### Point defects in crystals that contain strontium compared by maximum gap near the Fermi level and change in volume per atom

Here we look at 6 point defects in crystals that contain strontium. For each one, the maximum gap near the Fermi level and change in volume per atom were computed with PBEsol, using SIESTA 5.4.2, and the results are collected in the table.

| crystal | crystal structure | defect | max. gap near the Fermi level (eV) | change in volume (%) |
|---|---|---|---|---|
| SrCl2 | fluorite | Ca-doped, cell of 48 atoms | 5.488 | −0.7 |
| Ba2SrZr3O9 | P4/mmm | La-doped, cell of 30 atoms | 3.167 | −0.4 |
| SrWO4 | I4_1/a | 6.25% N | 3.036 | 0.6 |
| BaSrHf2O6 | Cmmm | 16.7% N | 2.355 | 2.1 |
| SrLiIn3P4 | P-43m | 8.33% Cd | 0.456 | −0.1 |
| Sr3SiO | Pnma | 12.5% P | 0.418 | 4.4 |

The largest change in volume per atom belongs to Sr3SiO with 12.5% P (4.4 %), the smallest to Ca-doped SrCl2 (−0.7 %). In this table, maximum gap near the Fermi level and change in volume per atom tend to pull against each other, with a larger maximum gap near the Fermi level in most cases pairing with a smaller change in volume per atom. The trend breaks for SrWO4 with 6.25% N and SrLiIn3P4 with 8.33% Cd: SrWO4 with 6.25% N has a larger maximum gap near the Fermi level (3.036 eV, against 0.456 eV for SrLiIn3P4 with 8.33% Cd), but the change in volume per atom of SrWO4 with 6.25% N is larger, at 0.6 % against −0.1 %.